Calculated surface energy, ionisation energy and minimum direct gap of films that contain gallium

The table lists the surface energy, ionisation energy and minimum direct gap of 6 films that contain gallium. All values come from calculations with PBE in Quantum ESPRESSO 7.5.

```
crystal           crystal structure    film  surface energy (J/m²)  ionisation energy (eV)  minimum direct gap (eV)
Ga2InBi3(100)                 I-4m2   4.6 Å                   0.24                     4.3                      0.5
Ga5SbAs4(11-20)                 R3m   8.3 Å                   0.48                     4.8                      1.0
Al3Ga2Sb5(11-20)                R3m   4.4 Å                   0.41                     5.0                      1.4
InGaZnO4(11-20)                 R3m   6.7 Å                   0.93                     6.3                      1.6
YAlGaN3(100)                   P2_1  15.3 Å                   1.55                     3.8                      2.0
ScGaO3(11-20)                   R3c   5.2 Å                   1.18                     6.5                      2.7
```

At 1.55 J/m², the surface energy of YAlGaN3(100) is the highest in the table. The lowest surface energy belongs to Ga2InBi3(100), with 0.24 J/m². As a rule, the surface energy is higher where the minimum direct gap is larger, with some exceptions. One exception involves Al3Ga2Sb5(11-20) and Ga5SbAs4(11-20). The minimum direct gap of Al3Ga2Sb5(11-20) (1.4 eV) exceeds that of Ga5SbAs4(11-20) (1.0 eV), while its surface energy (0.41 J/m²) is lower than that of Ga5SbAs4(11-20) (0.48 J/m²).